**Band gap and volume per atom for a set of crystals of space group R-3**

Listed here are 11 crystals of space group R-3 with their band gap and volume per atom, calculated with PBE in the unnamed code.

```
crystal        band gap (eV)  volume per atom (Å³)
SnSb7                   0.00                 30.55
Ge                      0.00                 21.61
Al2S3                   2.24                 18.04
Hf3Ni4                  0.00                 15.36
CaSnO3                  2.94                 13.81
HfPdO3                  0.00                 12.86
SrSnB2O6                3.63                 12.31
Na2NbSbO6               2.48                 12.05
Cd4SiGeSn2O12           0.89                 11.39
CaSnB2O6                3.72                 11.39
MgSnB2O6                3.61                  9.95
```

- Of all entries, SnSb7 has the largest volume per atom (30.55 Å³). MgSnB2O6 has the smallest (9.95 Å³).
- Where the band gap is larger, the volume per atom is usually smaller.
- An exception is Al2S3. Its band gap is larger than that of HfPdO3 (2.24 eV against 0.00 eV), but its volume per atom is larger: 18.04 Å³ against 12.86 Å³.
- CaSnO3 and Cd4SiGeSn2O12 are also an exception. CaSnO3 has the larger band gap (2.94 eV against 0.89 eV), yet its volume per atom is larger (13.81 Å³ against 11.39 Å³).